## Oxygen vacancies compared by outward shift of the neighbours and defect formation energy

Each row of the table belongs to one of 17 oxygen vacancies and gives outward shift of the neighbours and defect formation energy, calculated with PBEsol in GPAW 26.7.0.

| crystal | crystal structure | defect | mean outward shift of neighbours (Å) | defect formation energy (eV) |
|---|---|---|---|---|
| Mg3ZnO4 | Pm-3m | O vacancy (next to 6 Mg), cell of 31 atoms | 0.017 | 6.76 |
| ZrSiO | P4/nmm | O vacancy, cell of 23 atoms | 0.028 | 5.18 |
| NaCuO | I4/mmm | O vacancy, cell of 35 atoms | -0.090 | 3.96 |
| Hf4Ti2SiGeO16 | P-4m2 | O vacancy (site 2 of 4), cell of 23 atoms | -0.147 | 6.13 |
| TiO2 | Pbcn | O vacancy, cell of 23 atoms | 0.108 | 5.44 |
| Ba2ZrSnO6 | P4/mmm | O vacancy (next to 2 Zr), cell of 29 atoms | 0.055 | 6.50 |
| NaScO2 | R-3m | O vacancy, cell of 27 atoms | 0.052 | 6.76 |
| ZnCdO2 | P4/mmm | O vacancy (next to 4 Cd and 2 Zn), cell of 31 atoms | -0.055 | 2.80 |
| HfGeO4 | Cmmm | O vacancy (next to 1 Ge and 2 Hf), cell of 23 atoms | -0.126 | 5.20 |
| YScTa2O8 | P2 | O vacancy (next to 2 Ta and 1 Y), cell of 23 atoms | -0.042 | 5.98 |
| Hf2SiGeO8 | I-4 | O vacancy (next to 1 Ge), cell of 23 atoms | -0.345 | 3.94 |
| ZnAl4CdO8 | Cm | O vacancy (site 2 of 8), cell of 27 atoms | 0.257 | 5.84 |
| AlCuO2 | P6_3/mmc | O vacancy, cell of 31 atoms | -0.100 | 5.66 |
| Si2CO6 | C2 | O vacancy (site 3 of 3), cell of 35 atoms | -0.251 | 4.51 |
| SiGeO4 | P2_1 | O vacancy (site 3 of 4), cell of 23 atoms | -0.299 | 3.81 |
| SiO2 | C222_1 | O vacancy (site 2 of 3), cell of 35 atoms | -0.484 | 0.60 |
| Si3SnO8 | Cmmm | O vacancy (next to 1 O, 2 Si and 1 Sn), cell of 23 atoms | -0.212 | 3.94 |

Of the crystals in the table, the O vacancy in ZnAl4CdO8 has the largest outward shift of the neighbours, 0.257 Å, and the O vacancy in SiO2 the smallest outward shift of the neighbours, -0.484 Å. A tendency is clear: where the outward shift of the neighbours is larger, the defect formation energy is mostly higher too. Against the trend, the defect formation energy of the O vacancy in ZrSiO (5.18 eV) is lower than that of the O vacancy in Hf4Ti2SiGeO16 (6.13 eV), even though the outward shift of the neighbours of the O vacancy in ZrSiO is larger, 0.028 Å against -0.147 Å. For these energies, the defects are neutral and the pure elements serve as the source and sink of atoms.